The table lists mean nearest-neighbour distance and maximum zone-centre phonon frequency without LO shift for 14 crystals of space group I4mm that contain tin, calculated with PET-OMAD-S in UPET.

```
crystal      mean nearest-neighbour distance (Å)  max. phonon at Γ, no LO shift (cm⁻¹)
MgSnPbS3                                    2.60                                   324
MgSnPb3S5                                   2.70                                   323
ZnSnPbS3                                    2.46                                   322
ZnSnPb3S5                                   2.59                                   320
MgCdSn2PbS5                                 2.65                                   314
CdSnPb3S5                                   2.73                                   262
CdSnPbS3                                    2.65                                   260
HgSnPb3S5                                   2.74                                   260
HgSnPbS3                                    2.66                                   256
CuAgSn                                      2.72                                   176
In2PdSn2                                    3.00                                   127
CdSnPbTe3                                   3.02                                   121
In2AuSn2                                    3.10                                   116
Sn2Pb3Te4Se                                 3.10                                   113
```

Going down the group in the series ZnSnPbS3 2.46 Å, CdSnPbS3 2.65 Å, HgSnPbS3 2.66 Å, the mean nearest-neighbour distance increases monotonically. Crystals with a larger mean nearest-neighbour distance mostly have a lower maximum zone-centre phonon frequency without LO shift. Compare CdSnPb3S5 (mean nearest-neighbour distance 2.73 Å, maximum zone-centre phonon frequency without LO shift 262 cm⁻¹) with HgSnPbS3 (mean nearest-neighbour distance 2.66 Å, maximum zone-centre phonon frequency without LO shift 256 cm⁻¹). Here the crystal with the larger mean nearest-neighbour distance has the higher maximum zone-centre phonon frequency without LO shift. MgSnPb3S5 and CuAgSn have nearly the same mean nearest-neighbour distance (2.70 Å and 2.72 Å) but clearly different maximum zone-centre phonon frequencies without LO shift (323 cm⁻¹ and 176 cm⁻¹).